Calculated band gaps are given here for 7 crystals that contain copper. The method is EV93, and the program is VASP. These calculations start from structures relaxed with HSE06. The mean atomic mass is taken from the formula, not from the calculations.

| crystal | band gap (eV) | mean atomic mass (u) |
|---|---|---|
| VCuO3 (R-3) | 0.8 | 32.50 |
| Cu2SiS3 (Cmc2_1) | 1.5 | 41.89 |
| Mg2InCuS4 (I-42m) | 1.6 | 44.40 |
| CaCu2S2 (P-3m1) | 1.5 | 46.26 |
| CuInS2 (I-42d) | 0.5 | 60.62 |
| GaCuSe2 (I-42d) | 0.6 | 72.80 |
| Al2CuAgTe4 (P1) | 0.3 | 91.97 |

The band gap ranges from 0.3 eV for Al2CuAgTe4 to 1.6 eV for Mg2InCuS4. A larger band gap mostly goes with a lower mean atomic mass. This is a tendency, not a strict rule. The tendency fails for Mg2InCuS4 and VCuO3. The band gap is 1.6 eV for Mg2InCuS4 and 0.8 eV for VCuO3. The mean atomic mass is 44.40 u for Mg2InCuS4 and 32.50 u for VCuO3, so that of Mg2InCuS4 is higher.